# Current results on mean nearest-neighbour distance, electron affinity and minimum direct gap for films with (110) faces

In this round I calculated mean nearest-neighbour distance, electron affinity and minimum direct gap for 13 films with (110) faces using the unnamed code with PBE, and I list the values here.

| crystal | crystal structure | film | mean nearest-neighbour distance (Å) | electron affinity (eV) | minimum direct gap (eV) |
|---|---|---|---|---|---|
| RbAu(110) | CsCl type | 14.8 Å | 3.59 | 2.836 | 0.84 |
| CsCl(110) | – | 14 Å, Cl at the surface | 3.52 | 1.005 | 4.33 |
| InAgSe2(110) | I-42d | 6.6 Å | 2.58 | 4.321 | 1.33 |
| In2AsP(110) | – | 8 Å, As at the surface | 2.57 | 3.877 | 1.06 |
| LiZnP(110) | – | 14 Å, Li at the surface | 2.45 | 2.989 | 1.34 |
| GaP(110) | zinc blende | 15.6 Å | 2.37 | 4.140 | 1.70 |
| AlP(110) | zinc blende | 7.7 Å | 2.35 | 4.348 | 1.81 |
| AgGaS2(110) | I-42d | 4.1 Å | 2.29 | 3.865 | 2.61 |
| NbN(110) | I4_1md | 9.3 Å | 2.16 | 2.653 | 0.33 |
| BAs(110) | zinc blende | 8.5 Å | 2.04 | 4.727 | 1.31 |
| ZnO(110) | zinc blende | 8.2 Å | 1.94 | 4.687 | 1.24 |
| Mg2As2O7(110) | C2/m | 5.2 Å | 1.76 | 4.361 | 3.27 |
| SiO2(110) | C222_1 | 13.2 Å | 1.59 | 4.917 | 1.59 |

As far as I can see, the mean nearest-neighbour distance tends to run against the electron affinity: where the electron affinity is larger, the mean nearest-neighbour distance is usually smaller. The trend fails for InAgSe2(110) and NbN(110). InAgSe2(110) leads in electron affinity, 4.321 eV to 2.653 eV, and yet its mean nearest-neighbour distance of 2.58 Å is larger than the 2.16 Å of NbN(110).

I find the largest electron affinity for SiO2(110), at 4.917 eV, and the smallest electron affinity for CsCl(110), at 1.005 eV. InAgSe2(110) and Mg2As2O7(110) have nearly the same electron affinity (4.321 eV and 4.361 eV), yet their mean nearest-neighbour distance differs clearly, at 2.58 Å against 1.76 Å. The 3 crystals that contain oxygen have a mean electron affinity of 4.655 eV, while the others average 3.476 eV.